For 10 crystals that contain oxygen we calculated the density and mean nearest-neighbour distance with CHGNet 0.3.0 in the chgnet package, and the table collects the results. The mean atomic mass is not a calculated result. It follows directly from the formula.

```
crystal              density (g/cm³)  mean nearest-neighbour distance (Å)  mean atomic mass (u)
BaLaSn2O6 (R32)                6.786                                2.227                 60.97
HfSO (half-Heusler)            7.926                                2.489                 75.52
NbBi2O6 (Pbca)                 7.720                                2.100                 67.43
HfNbV2O8 (P2)                  5.399                                1.965                 41.77
BiVO4 (P4/nbm)                 6.885                                1.883                 53.99
SrTi2SnO6 (P4/mmm)             5.382                                2.135                 39.81
In2O3 (R3m)                    6.553                                2.160                 55.53
BaSb2O6 (P-31m)                5.418                                2.103                 52.98
Sr2NbSnO6 (P4/mmm)             5.809                                2.217                 48.29
Na2WO4 (spinel)                4.864                                1.998                 41.97
```

If you scan the density column, the top value belongs to HfSO with 7.926 g/cm³ and the bottom value to Na2WO4 with 4.864 g/cm³. The mean atomic mass and the density mostly go up together here. Where the mean atomic mass is higher, the density is usually higher too. Not every pair fits. For BaLaSn2O6 the mean atomic mass is 60.97 u and for BiVO4 it is 53.99 u, so BaLaSn2O6 is ahead there. Its density, however, is lower: 6.786 g/cm³ for BaLaSn2O6, 6.885 g/cm³ for BiVO4. To get the density, take the mean atomic mass in u, divide by the volume per atom in Å³, and multiply by 1.6605. The answer is in g/cm³. For BiVO4 and BaSb2O6 the mean atomic mass is almost equal, 53.99 u versus 52.98 u. The density is not: 6.885 g/cm³ versus 5.418 g/cm³.